**Computed lattice parameter b, lattice parameter a, minimum direct gap and formation energy of selected crystals of space group P2/m that contain nitrogen**

We calculated the lattice parameter b, lattice parameter a, minimum direct gap and formation energy of 6 crystals of space group P2/m that contain nitrogen with PBE, using the unnamed plane-wave code. The results are collected in the table.

```
crystal    b (Å)  a (Å)  minimum direct gap (eV)  formation energy (eV/atom)
ScAlIn2N4  3.202   5.52                    1.209                     -0.4761
Sc5InN6    3.219   5.57                    0.556                     -1.5025
Mg3Zn3N4   3.438   5.46                    0.919                     -0.2820
Y4N3F3     3.689   6.36                    1.224                     -2.3832
Ca3Mg3N4   3.781   5.75                    0.424                     -0.6608
La4N3F3    3.926   6.49                    1.211                     -2.3343
```

The lattice parameter a ranges from 5.46 Å for Mg3Zn3N4 to 6.49 Å for La4N3F3. In most cases, the crystals with a larger lattice parameter a are those with a lower formation energy. The tendency does not hold for Ca3Mg3N4 and Sc5InN6. With 5.75 Å against 5.57 Å, Ca3Mg3N4 has the larger lattice parameter a, but with -0.6608 eV/atom against -1.5025 eV/atom, its formation energy is higher.